## Computed values of electron affinity, band gap and ionisation energy for films that contain germanium

For this report, the electron affinity, band gap and ionisation energy of 11 films that contain germanium were calculated with r2SCAN+rVV10 using the unnamed code, and the results are collected in the following table.

```
crystal            crystal structure              film  electron affinity (eV)  band gap (eV)  ionisation energy (eV)
HfGeO4(101)                   I4_1/a            13.2 Å                     2.4            4.1                     6.5
ZrGe2O6(10-11)                 P-31m            12.4 Å                     3.6            3.8                     7.4
K2Ge2Pb2O7(10-10)                P-3            10.0 Å                     2.2            2.8                     5.1
Si2Ge(11-20)                    P3m1   3.9 Å, H-capped                     2.8            2.4                     5.2
Si5Ge(11-20)                    P3m1   3.9 Å, H-capped                     2.8            2.4                     5.2
SiGeN2O(010)                      Cm             7.5 Å                     4.6            2.1                     6.7
TiGeO4(100)                     Cmmm            12.8 Å                     6.0            2.0                     7.9
Si3Ge(11-20)                     R3m  15.5 Å, H-capped                     3.7            1.0                     4.7
Cu2GeSe2S(100)                Cmc2_1             5.8 Å                     4.3            0.9                     5.3
Cu2GeTeS2(100)                  Imm2             7.8 Å                     4.7            0.5                     5.1
SiGe2Pb3C6(10-10)               P31m             5.2 Å                     4.5            0.2                     4.7
```

In most cases, the crystals with a larger electron affinity are the ones whose band gap is smaller, so the two properties tend to change in opposite directions. When TiGeO4(100) and SiGe2Pb3C6(10-10) are compared, the tendency is reversed: TiGeO4(100) has the larger electron affinity, 6.0 eV against 4.5 eV, yet its band gap is larger, 2.0 eV against 0.2 eV. At 6.0 eV, the electron affinity of TiGeO4(100) is the largest in the table, whereas K2Ge2Pb2O7(10-10) has the smallest electron affinity, with 2.2 eV.